## On the change in volume per atom and gap between filled and empty levels of molybdenum-doped crystals

The table lists change in volume per atom and gap between filled and empty levels for 8 molybdenum-doped crystals, calculated with HSE06 in the unnamed code.

| crystal | crystal structure | defect | change in volume (%) | gap between filled and empty levels (eV) |
|---|---|---|---|---|
| Si2N2O | Cmc2_1 | Mo-doped, cell of 60 atoms | 1.48 | 3.1 |
| ZnS | wurtzite | Mo-doped, cell of 36 atoms | 0.49 | 1.4 |
| ZnTe | zinc blende | Mo-doped, cell of 32 atoms | 0.24 | 1.5 |
| MgTe | wurtzite | Mo-doped, cell of 48 atoms | −0.03 | 1.3 |
| SnS2 | Fd-3m | Mo-doped, cell of 48 atoms | −0.32 | 1.1 |
| CdSiP2 | I-42d | Mo-doped, cell of 40 atoms | −1.00 | 1.3 |
| Cu2ZnSnSe4 | I-4 | Mo-doped, cell of 32 atoms | −1.10 | 1.1 |
| GeTe | R3m | Mo-doped, cell of 32 atoms | −1.45 | 0.0 |

- Of all entries, Mo-doped Si2N2O has the largest gap between filled and empty levels, at 3.1 eV, and Mo-doped GeTe the smallest, at 0.0 eV.
- Where the change in volume per atom is larger, the gap between filled and empty levels is usually larger too.
- An exception: Mo-doped ZnS has the larger change in volume per atom (0.49 % against 0.24 % for Mo-doped ZnTe) but a smaller gap between filled and empty levels (1.4 eV against 1.5 eV).